For this comparison I took 13 crystals with the half-Heusler structure and calculated their minimum direct gaps with PBEsol, using FLEUR. The geometries were relaxed beforehand, using PBE. The mean atomic mass is not a result of the calculations. I read it off the formula.

```
crystal,mean atomic mass (u),minimum direct gap (eV)
TaRuSb,134.59,1.812
ZrCoBi,119.71,1.663
NbRuSb,105.25,1.406
TiPtGe,105.19,1.728
ZrCoSb,90.64,1.734
TiPtSi,90.34,1.726
PbClF,87.22,4.036
ZrCoAs,75.03,1.928
ZrCoP,60.38,1.997
CdHF,44.14,2.100
ZnHF,28.46,1.854
KLiO,20.68,2.514
CaHF,20.03,4.903
```

As a rule of thumb, the minimum direct gap and the mean atomic mass pull in opposite directions here: where the minimum direct gap is larger, the mean atomic mass tends to be lower. The tendency does not hold for PbClF compared with ZnHF. Although the minimum direct gap of PbClF is larger (4.036 eV against 1.854 eV), its mean atomic mass, 87.22 u, is higher than the 28.46 u of ZnHF. On average, the minimum direct gap is 3.223 eV for the 4 crystals that contain fluorine and 1.834 eV for the rest.